**Density of states near the Fermi level, defect formation energy and outward shift of the neighbours calculated for point defects in crystals that contain aluminium**

For 9 point defects in crystals that contain aluminium, the density of states near the Fermi level, defect formation energy and outward shift of the neighbours were calculated with PBE using GPAW, and the results are collected in the table.

| crystal | crystal structure | defect | DOS within 0.4 eV of the Fermi level (states/eV per atom) | defect formation energy (eV) | mean outward shift of neighbours (Å) |
|---|---|---|---|---|---|
| Be4AlCu | Imm2 | Cu-on-Be antisite (12-fold site), −4.5% biaxial strain in the (110) plane, cell of 36 atoms | 0.16 | -0.095 | 0.04 |
| AlCu | R-3m | Al-on-Cu antisite, cell of 32 atoms | 0.32 | 0.007 | 0.02 |
| MgAl2 | Cmmm | Al vacancy (site 3 of 3), cell of 35 atoms | 0.43 | 0.723 | -0.05 |
| Al2Cu | CdI2 type | Cu vacancy, cell of 26 atoms | 0.29 | 0.800 | -0.01 |
| Ta3Al5 | Pmmm | Al vacancy (site 3 of 4), cell of 31 atoms | 0.50 | 1.378 | -0.03 |
| TaNbAl6 | C2/m | Nb-on-Al antisite (next to 8 Al, 1 Nb and 3 Ta), cell of 24 atoms | 0.33 | 1.604 | 0.00 |
| Al12W | Im-3 | W-on-Al antisite, cell of 26 atoms | 0.39 | 2.002 | -0.03 |
| AlWBi | I4mm | Bi-on-W antisite, cell of 27 atoms | 0.38 | 2.446 | 0.08 |
| Al2Pt | antifluorite | Pt vacancy, cell of 47 atoms | 0.38 | 3.508 | -0.03 |

Crystals with a higher density of states near the Fermi level mostly had a smaller outward shift of the neighbours. The Bi-on-W antisite in AlWBi did not follow this tendency. Its density of states near the Fermi level was higher than that of the Cu vacancy in Al2Cu (0.38 states/eV per atom against 0.29 states/eV per atom), yet its outward shift of the neighbours was larger, at 0.08 Å against -0.01 Å. The Bi-on-W antisite in AlWBi gave the largest outward shift of the neighbours of all the crystals listed (0.08 Å), and the Al vacancy in MgAl2 gave the smallest outward shift of the neighbours (-0.05 Å). The defects were neutral, and their energies referred to atoms exchanged with the pure elements.